The work function, surface energy and mean nearest-neighbour distance given here for 9 films that contain lead were calculated, with PBE as the method and VASP 6.6.1 as the code.

\begin{tabular}{lrrrrr}
\hline
crystal & crystal structure & film & work function (eV) & surface energy (J/m²) & mean nearest-neighbour distance (Å) \\
\hline
SrPb(010) & Cmcm & 6.2 Å & 2.33 & 0.31 & 3.358 \\
Na2MgPb(10-10) & P6\_3/mmc & 8.9 Å & 3.08 & 0.53 & 3.063 \\
CaTiBePb2(100) & P4/nmm & 9.0 Å & 3.44 & 0.59 & 2.675 \\
LaAl2Pb2(10-11) & P-3m1 & 10.9 Å & 3.74 & 0.58 & 2.946 \\
MgPb(110) & P4/mmm & 7.8 Å & 3.86 & 0.42 & 3.219 \\
PdPb2(101) & I4/mcm & 11.3 Å & 3.98 & 0.48 & 2.897 \\
InPbTe2(11-20) & R-3m & 4.5 Å & 4.26 & 0.15 & 3.015 \\
TaPbSe2(11-20) & P-6m2 & 5.2 Å & 4.39 & 0.77 & 2.673 \\
GaIr2Pb(11-20) & P-6m2 & 5.9 Å & 4.81 & 1.19 & 2.584 \\
\hline
\end{tabular}

Of all entries, SrPb(010) has the largest mean nearest-neighbour distance (3.358 Å), while GaIr2Pb(11-20) has the smallest (2.584 Å). As a rule, the surface energy tends to be lower where the mean nearest-neighbour distance is larger. An example that does not fit is MgPb(110), whose mean nearest-neighbour distance (3.219 Å) is larger than that of InPbTe2(11-20) (3.015 Å), although its surface energy (0.42 J/m²) is higher than that of InPbTe2(11-20) (0.15 J/m²).